# Calculated density, volume per atom and formation energy of crystals of space group Imm2 that contain oxygen

For 9 crystals of space group Imm2 that contain oxygen, the density, volume per atom and formation energy were calculated with MACE-MPA-0. The calculations were run in MACE, and the results are collected in the table. Unlike the other columns, the mean atomic mass follows directly from the formula.

| crystal | density (g/cm³) | volume per atom (Å³) | formation energy (eV/atom) | mean atomic mass (u) |
|---|---|---|---|---|
| BaSrHf2O6 | 7.802 | 14.4 | −3.5299 | 68 |
| LuYGa2O6 | 7.332 | 11.3 | −2.8133 | 50 |
| Ca3ZnO4 | 3.304 | 15.7 | −2.6018 | 31 |
| SrAl2PbO6 | 6.639 | 11.1 | −2.4418 | 44 |
| Cs2Al2As2O7 | 3.784 | 19.6 | −2.2720 | 45 |
| Zn2SiH2O5 | 3.336 | 12.0 | −1.8892 | 24 |
| Si2N2O | 2.668 | 12.5 | −1.7105 | 20 |
| Na3LiCu4O4 | 3.645 | 15.0 | −1.1134 | 33 |
| NaNO2 | 2.040 | 14.0 | −1.0337 | 17 |

Among the listed crystals, the formation energy is highest for NaNO2, at −1.0337 eV/atom, and lowest for BaSrHf2O6, at −3.5299 eV/atom. In general, the formation energy is lower where the mean atomic mass is higher.

This does not hold for every pair. Cs2Al2As2O7 has a higher mean atomic mass than Ca3ZnO4 (45 u against 31 u), but a higher formation energy (−2.2720 eV/atom against −2.6018 eV/atom). Likewise, Na3LiCu4O4 is found to have a higher mean atomic mass than Zn2SiH2O5 (33 u and 24 u, respectively), yet a formation energy that is higher (−1.1134 eV/atom and −1.8892 eV/atom).